Values of bulk modulus, mean nearest-neighbour distance and shear modulus are given for 12 crystals of space group C2. They were obtained from MACE-MPA-0 calculations run in MACE 0.3.16.

| crystal | bulk modulus (GPa) | mean nearest-neighbour distance (Å) | shear modulus (GPa) |
|---|---|---|---|
| CoNiCu | 176.8 | 2.478 | 82.13 |
| InB3O6 | 86.5 | 1.450 | 17.49 |
| CoPd5C2 | 140.4 | 2.000 | 33.74 |
| Na4IrRuO6 | 87.9 | 2.137 | 45.03 |
| Na2BiSbO4 | 37.3 | 2.151 | 22.38 |
| Sc2B2S5O | 68.3 | 1.796 | 27.65 |
| K6TaNbSe16 | 14.8 | 2.634 | 6.17 |
| Al2Ag2SeS3 | 55.9 | 2.377 | 17.00 |
| LaY3Ta2Nb2O16 | 134.3 | 1.985 | 57.90 |
| Ti5NbC2N2 | 220.8 | 2.098 | 107.12 |
| Li6HS2I | 26.7 | 2.218 | 12.65 |
| Si2GeSnO8 | 17.7 | 1.674 | 24.58 |

The bulk modulus is highest for Ti5NbC2N2 and lowest for K6TaNbSe16, at 220.8 GPa and 14.8 GPa respectively. Crystals with a higher bulk modulus tend to have a higher shear modulus. The trend does not hold for Al2Ag2SeS3 relative to Si2GeSnO8: bulk modulus 55.9 GPa against 17.7 GPa, shear modulus 17.00 GPa against 24.58 GPa. The crystal with the higher bulk modulus thus has the lower shear modulus.